The table below lists Poisson's ratio, elastic constant C12 and volume per atom for 9 crystals of three elements, all calculated with PET-OMat-S in UPET 0.3.1.

```
crystal            Poisson's ratio  C12 (GPa)  volume per atom (Å³)
TaNbS8 (P422)                0.178         26                18.638
Ge2PbC3 (P3m1)               0.208         61                14.336
CrW2O9 (P4/mmm)              0.218         20                14.038
Ca3SeS2 (P-6m2)              0.249         33                24.559
FeCo2Ni (R-3m)               0.328        114                11.026
BeCuS2 (P-4m2)               0.340         47                15.962
Co2AgSn (Heusler)            0.350        129                14.487
Ta2NbP3 (P-6)                0.391        154                18.047
GdHgPb (P6_3/mmc)            0.406         61                27.450
```

The highest Poisson's ratio in the table belongs to GdHgPb at 0.406, and the lowest to TaNbS8 at 0.178. Mostly, the crystals with a higher Poisson's ratio also show a higher elastic constant C12. Ca3SeS2 goes against this: its Poisson's ratio is higher than that of Ge2PbC3 (0.249 against 0.208), yet its elastic constant C12 is lower, 33 GPa against 61 GPa. GdHgPb and Co2AgSn break the pattern as well. The Poisson's ratio of GdHgPb is higher, at 0.406 compared with 0.350, but its elastic constant C12 (61 GPa) is lower than that of Co2AgSn (129 GPa).